## Density of states near the Fermi level, maximum shift of a host atom and outward shift of the neighbours for a set of iridium vacancies

This table holds 10 iridium vacancies. Each row gives the density of states near the Fermi level, maximum shift of a host atom and outward shift of the neighbours, calculated with PBEsol in VASP.

\begin{tabular}{lrrrrr}
\hline
crystal & crystal structure & defect & DOS within 0.4 eV of the Fermi level (states/eV per atom) & max. shift of a host atom (Å) & mean outward shift of neighbours (Å) \\
\hline
IrRuO4 & P-42\_1m & Ir vacancy, cell of 23 atoms & 0.556 & 0.230 & 0.152 \\
IrO2 & P4\_2/mnm & Ir vacancy, +0.75\% biaxial strain in the (001) plane, cell of 23 atoms & 0.553 & 0.136 & 0.101 \\
Nb3Ir & Pm-3n & Ir vacancy, cell of 31 atoms & 0.863 & 0.015 & 0.010 \\
PtIr & R-3m & Ir vacancy, cell of 31 atoms & 1.306 & 0.075 & -0.020 \\
Ir6Ru & C2/m & Ir vacancy (next to 11 Ir and 1 Ru), cell of 27 atoms & 0.952 & 0.035 & -0.024 \\
TaIr3 & Cu3Au type & Ir vacancy, cell of 31 atoms & 0.483 & 0.069 & -0.025 \\
Cu7Ir & P4/mmm & Ir vacancy, cell of 31 atoms & 0.469 & 0.046 & -0.043 \\
Al4CuIr & I422 & Ir vacancy, cell of 23 atoms & 0.388 & 0.149 & -0.056 \\
CoIrSi4 & P4/mmm & Ir vacancy, cell of 23 atoms & 0.335 & 0.060 & -0.060 \\
Ir2RuSi6 & P-3m1 & Ir vacancy, cell of 35 atoms & 0.353 & 0.856 & -0.193 \\
\hline
\end{tabular}

The density of states near the Fermi level of the Ir vacancy in PtIr is 1.306 states/eV per atom. This is the highest value here. The lowest value belongs to the Ir vacancy in CoIrSi4, at 0.335 states/eV per atom. As a rule, a larger outward shift of the neighbours comes with a higher density of states near the Fermi level. The rule is a tendency, not a law. An exception is the Ir vacancy in IrRuO4 against the Ir vacancy in PtIr. Its outward shift of the neighbours is larger (0.152 Å against -0.020 Å), yet its density of states near the Fermi level is lower (0.556 states/eV per atom against 1.306 states/eV per atom). Another exception comes from the Ir vacancy in IrO2 and the Ir vacancy in Ir6Ru. The outward shift of the neighbours of the Ir vacancy in IrO2 is 0.101 Å, and that of the Ir vacancy in Ir6Ru is -0.024 Å. So the Ir vacancy in IrO2 has the larger outward shift of the neighbours. Still, its density of states near the Fermi level of 0.553 states/eV per atom is lower than the 0.952 states/eV per atom of the Ir vacancy in Ir6Ru.